Overview of crystals of space group Amm2 that contain oxygen with calculated band gap and net spin moment per atom

This table gives calculated values, not measured ones: the band gap and net spin moment per atom of 10 crystals of space group Amm2 that contain oxygen, obtained with r2SCAN in the unnamed code. A relaxation with PBEsol precedes these calculations and supplies the crystal structures. We take the mean atomic mass from the formula, not from the calculations.

| crystal | band gap (eV) | mean atomic mass (u) | net moment per atom (μB) |
|---|---|---|---|
| TiFeNiO5 | 0.000 | 30.30 | 0.00 |
| V6O7F5 | 0.000 | 28.48 | 0.61 |
| Sr2VSbO6 | 0.000 | 44.39 | 0.08 |
| Ti5VO10 | 0.000 | 28.14 | 0.31 |
| VWO5 | 0.000 | 44.97 | 0.13 |
| TiFeCoO5 | 0.314 | 30.33 | 0.00 |
| TiMnFeO5 | 0.394 | 29.83 | 0.00 |
| TiVFeO5 | 0.523 | 29.33 | 0.00 |
| KZr2FeO6 | 1.368 | 37.34 | 0.50 |
| RbZr2FeO6 | 1.409 | 41.98 | 0.50 |

Across these crystals, knowing the band gap tells little about the net spin moment per atom. The 5 crystals that contain titanium have a mean net spin moment per atom of 0.06 μB, the others a mean of 0.36 μB.